We calculated band gap, density and mean nearest-neighbour distance for 10 crystals of two elements. The method was BLYP+D3(BJ) and the program was SIESTA. The results are collected in the table below. The mean atomic mass is not a calculated result. It follows directly from the formula of each crystal.

```
crystal	structure	band gap (eV)	mean atomic mass (u)	density (g/cm³)	mean nearest-neighbour distance (Å)
HgTe	zinc blende	0.000	164.09	8.0	2.8127
CdO	wurtzite	0.000	64.20	6.3	2.2186
HgS	zinc blende	0.000	116.33	7.5	2.5580
HgSe	zinc blende	0.000	139.78	8.0	2.6613
KN3	R-3m	4.163	20.28	1.7	1.6127
In2O3	R-3	0.839	55.53	6.5	2.1523
Sr2Si	antifluorite	0.913	67.78	3.2	3.2586
MgCl2	R-3m	5.563	31.74	2.4	2.5181
ZnO	wurtzite	1.083	40.69	5.6	1.9882
SiO2	P6_222	5.597	20.03	2.4	1.6297
```

Compare the columns for density and mean atomic mass. Where the density is higher, the mean atomic mass is mostly higher too. In2O3 and Sr2Si go against this tendency. In2O3 has the higher density of the two (6.5 g/cm³ and 3.2 g/cm³), but its mean atomic mass of 55.53 u is lower than that of Sr2Si, which is 67.78 u. Although Sr2Si has the heavier atoms, it is the less dense crystal. This follows from the volume per atom, which is 35.514 Å³ for Sr2Si but only 14.137 Å³ for In2O3. Dividing mass by volume, the extra room gives Sr2Si the lower density. Of the crystals in the table, 3 contain mercury. These have a mean density of 7.8 g/cm³. The other crystals have a mean of 4.0 g/cm³.

BLYP+D3(BJ) usually gives band gaps that are smaller than those found by measurement.